Here we look at 11 crystals of space group C2. Their longitudinal speed of sound and shear modulus were calculated with PBEsol, using the unnamed plane-wave code, and are given in the table.

| crystal | longitudinal speed of sound (km/s) | shear modulus (GPa) |
|---|---|---|
| LuYTa2O8 | 5.6 | 77 |
| YAlSi2O7 | 8.1 | 73 |
| Al2Ga4P5N | 6.7 | 55 |
| Si5Ge6Sn | 5.8 | 52 |
| Al2Ga4As3P3 | 5.7 | 46 |
| AlGa2In3Sb4P2 | 4.2 | 28 |
| Cd2AsP3 | 4.2 | 26 |
| AlGaP2O8 | 4.2 | 25 |
| Ga3AsP2O12 | 4.3 | 25 |
| AlGaP2S8 | 4.2 | 17 |
| AlGaP2Se8 | 3.0 | 14 |

The shear modulus ranges from 14 GPa for AlGaP2Se8 up to 77 GPa for LuYTa2O8. Most of the time, the crystals whose shear modulus is higher are also the ones whose longitudinal speed of sound is higher. This does not hold for AlGa2In3Sb4P2 and Ga3AsP2O12, though: the shear modulus of AlGa2In3Sb4P2 is higher (28 GPa compared with 25 GPa), yet its longitudinal speed of sound is lower than that of Ga3AsP2O12 (4.2 km/s compared with 4.3 km/s). For the 8 crystals in the table that contain phosphorus, the mean shear modulus comes to 30 GPa. For all the others it is 67 GPa.